## Table of effective electron mass and effective hole mass for crystals of space group P4/mmm

The values in the table are computed ones: the effective electron mass and effective hole mass of 7 crystals of space group P4/mmm, from PBE runs in CP2K. We did not relax the structures with the same method. They had been relaxed with PBEsol before these calculations. The mean atomic mass is not a calculated property here. It is taken straight from the composition given by the formula.

| crystal | mean atomic mass (u) | electron mass (mₑ) | hole mass (mₑ) |
|---|---|---|---|
| Ba2HfTiO6 | 59.7 | 0.63 | 1.163 |
| CaHf2PbO6 | 70.0 | 0.60 | 0.513 |
| Ti2SnPb3O9 | 65.3 | 0.69 | 0.467 |
| CaZr2PbO6 | 52.6 | 0.63 | 0.508 |
| CsRbPb2Cl6 | 84.5 | 0.25 | 0.176 |
| CsRbPb2I6 | 139.4 | 0.15 | 0.111 |
| CsRbPb2Br6 | 111.2 | 0.21 | 0.153 |

In the effective electron mass column the two ends are Ti2SnPb3O9 and CsRbPb2I6: Ti2SnPb3O9 has the largest effective electron mass with 0.69 mₑ, and CsRbPb2I6 the smallest effective electron mass with 0.15 mₑ. The mean atomic mass and the effective electron mass broadly run against each other here. Where the mean atomic mass is higher, the effective electron mass is mostly smaller. An example that breaks the trend is Ti2SnPb3O9, which has a higher mean atomic mass than CaZr2PbO6 (65.3 u and 52.6 u) but an effective electron mass that is larger (0.69 mₑ and 0.63 mₑ). The 4 crystals that contain oxygen have a mean effective electron mass of 0.64 mₑ, the others one of 0.20 mₑ. Along the series CsRbPb2Cl6 0.25 mₑ, CsRbPb2Br6 0.21 mₑ, CsRbPb2I6 0.15 mₑ, only one element changes, moving down a group of the periodic table, and the effective electron mass falls at each step.